Volume per atom and band gap of crystals that contain selenium

Below you will find 13 crystals that contain selenium, each with its volume per atom and band gap as calculated in the unnamed code with r2SCAN+D4.

```json
[
  {"crystal": "CuAgAs2Se2 (Pmn2_1)", "volume per atom (Å³)": 23.058, "band gap (eV)": 0.0},
  {"crystal": "Cd3Hg3Te3SeS2 (Cm)", "volume per atom (Å³)": 30.656, "band gap (eV)": 0.0},
  {"crystal": "In2CuAsSe2 (I-4m2)", "volume per atom (Å³)": 25.597, "band gap (eV)": 0.0},
  {"crystal": "BiSbSe3 (R3m)", "volume per atom (Å³)": 28.300, "band gap (eV)": 0.4},
  {"crystal": "Ga3Tl3TeSe5 (Cm)", "volume per atom (Å³)": 28.878, "band gap (eV)": 0.5},
  {"crystal": "Al2GaTl3TeSe5 (Cm)", "volume per atom (Å³)": 28.982, "band gap (eV)": 1.0},
  {"crystal": "Ga3InSe4 (P3m1)", "volume per atom (Å³)": 25.854, "band gap (eV)": 1.2},
  {"crystal": "Cu4SeO (P-43m)", "volume per atom (Å³)": 17.048, "band gap (eV)": 1.4},
  {"crystal": "Cu8Se3O (F-43m)", "volume per atom (Å³)": 20.173, "band gap (eV)": 1.5},
  {"crystal": "GaSe (P6_3/mmc)", "volume per atom (Å³)": 24.697, "band gap (eV)": 1.5},
  {"crystal": "ZnSe (R3m)", "volume per atom (Å³)": 22.493, "band gap (eV)": 2.0},
  {"crystal": "H8SeC13 (P2/c)", "volume per atom (Å³)": 10.750, "band gap (eV)": 2.5},
  {"crystal": "MgSe (NiAs type)", "volume per atom (Å³)": 20.311, "band gap (eV)": 3.1}
]
```

The 3 crystals that contain tellurium have a mean band gap of 0.5 eV, the others one of 1.4 eV. As a rough guide, the crystals whose band gap is larger are mostly the ones whose volume per atom is smaller. An example that does not fit is Al2GaTl3TeSe5, whose band gap of 1.0 eV is larger than the 0.0 eV of CuAgAs2Se2, while its volume per atom, at 28.982 Å³, is larger than the 23.058 Å³ of CuAgAs2Se2. Ga3Tl3TeSe5 and In2CuAsSe2 go against the trend as well. The band gap of Ga3Tl3TeSe5 is larger (0.5 eV compared with 0.0 eV), but its volume per atom (28.878 Å³) is larger than that of In2CuAsSe2 (25.597 Å³).